Computed minimum direct gap, mean nearest-neighbour distance and density for crystals that contain bismuth

The table that follows reports the minimum direct gap, mean nearest-neighbour distance and density of 15 crystals that contain bismuth, each calculated with PBE in Quantum ESPRESSO 7.5.

```
crystal             structure  minimum direct gap (eV)  mean nearest-neighbour distance (Å)  density (g/cm³)
Li2BiSbF12                P-1                    2.898                                1.990             3.99
TaBiO4                 I4_1/a                    3.652                                1.985             9.11
ScBiO3       cubic perovskite                    1.018                                2.203             7.44
RbZr2BiO6              P4/mmm                    2.560                                2.245             6.54
ScBiO3                   P4mm                    2.185                                2.070             6.74
Y2BiSbO7                 Imma                    2.798                                2.137             6.62
LaAl2BiO6              P4/mmm                    3.132                                2.058             7.49
SrCuBiS3                 Cmcm                    1.541                                2.570             5.49
NaBiSeS                Pmn2_1                    0.979                                2.862             5.64
Cs4TaBiBr12             P-3m1                    1.196                                2.922             4.07
NaBiO2                   P4mm                    1.489                                2.255             6.56
TiZnBi2O6                P4mm                    2.311                                1.978             7.43
CuBiSCl2                 Cmcm                    0.642                                2.555             5.53
BiS2                     C2/m                    1.302                                2.444             5.93
Y2NbBiO7                 Imma                    2.175                                2.124             6.33
```

There is a broad tendency for the mean nearest-neighbour distance to be smaller in crystals whose minimum direct gap is larger. An exception is SrCuBiS3: its minimum direct gap is larger than that of ScBiO3 (cubic perovskite) (1.541 eV against 1.018 eV), yet its mean nearest-neighbour distance is larger (2.570 Å against 2.203 Å). Averaged over the 4 crystals that contain sulfur, the minimum direct gap is 1.116 eV, compared with 2.310 eV for the remaining ones.